### Crystals that contain selenium: volume per atom and band gap

Here are volume per atom and band gap for 12 crystals that contain selenium. The calculations used r2SCAN and were carried out in the unnamed code.

```
crystal	structure	volume per atom (Å³)	band gap (eV)
ZnSe	NiAs type	18.960	0.00
Mg6Se5S	C2/m	19.997	2.58
ZnIn3Se3S	Pm-3m	22.834	0.00
Zr3Te2Se	Cmcm	22.860	0.00
Al2Ag2Se3S	C2	23.673	1.97
ZnGa2Se4	I-4	24.202	2.04
Sn2Se3S	Fmm2	25.103	0.00
Cd6SeS5	Cm	25.932	1.43
GaAuTeSe	I2_12_12_1	27.351	0.00
TaNbTe5Se3	P1	27.521	0.00
AlGa3Hg2Se4	Cm	27.771	1.78
Ba4Se3S5	P1	31.321	1.52
```

The volume per atom ranges from 18.960 Å³ for ZnSe to 31.321 Å³ for Ba4Se3S5. The band gaps and the volumes per atom in this table are not clearly related. For the 3 crystals that contain zinc, the volume per atom averages 21.999 Å³. For all others it averages 25.725 Å³.